Calculated distance to the site's neighbours and maximum gap near the Fermi level of gallium-doped crystals

Calculations with r2SCAN in VASP were carried out for 13 gallium-doped crystals, and the resulting distance to the site's neighbours and maximum gap near the Fermi level are tabulated below.

| crystal | crystal structure | defect | mean distance to neighbours (Å) | max. gap near the Fermi level (eV) |
|---|---|---|---|---|
| SiC2N4 | Pn-3m | Ga-doped, cell of 56 atoms | 1.85 | 4.632 |
| Si3GeO8 | Cmmm | Ga-doped, cell of 24 atoms | 1.92 | 4.606 |
| SiGeO4 | Cmmm | Ga-doped, cell of 24 atoms | 1.93 | 4.115 |
| Al2O3 | R-3c | Ga-doped, cell of 40 atoms | 1.98 | 6.716 |
| GeN2 | Pa-3 | Ga-doped, cell of 24 atoms | 2.05 | 2.664 |
| Mg2ZnO3 | P-3m1 | Ga-doped, cell of 24 atoms | 2.16 | 3.229 |
| Sc3AlInN5 | Cm | Ga-doped, cell of 30 atoms | 2.21 | 1.847 |
| Cd3HgS4 | Amm2 | Ga-doped, cell of 32 atoms | 2.32 | 1.007 |
| CdSiP2 | I-42d | Ga-doped, cell of 32 atoms | 2.34 | 1.596 |
| ZnHgS2 | P3m1 | Ga-doped, cell of 36 atoms | 2.39 | 0.664 |
| In2AsP | R3m | Ga-doped, cell of 28 atoms | 2.45 | 0.548 |
| MgZnSe2 | R-3m | Ga-doped, cell of 28 atoms | 2.69 | 0.540 |
| TlPbI3 | Cmcm | Ga-doped, cell of 30 atoms | 3.03 | 1.550 |

At one end of the range lies Ga-doped TlPbI3, whose distance to the site's neighbours of 3.03 Å is the largest in the table. At the other end lies Ga-doped SiC2N4, with 1.85 Å. As a rule, though not without exceptions, the maximum gap near the Fermi level is smaller for those crystals whose distance to the site's neighbours is larger.

The trend does not hold for Ga-doped Al2O3 and Ga-doped Si3GeO8: although Ga-doped Al2O3 has the larger distance to the site's neighbours of the two (1.98 Å against 1.92 Å), its maximum gap near the Fermi level of 6.716 eV is larger than the 4.606 eV of Ga-doped Si3GeO8. The table may be divided into the 3 crystals that contain germanium and the others. The mean distance to the site's neighbours is 1.97 Å in the first group and 2.34 Å in the second.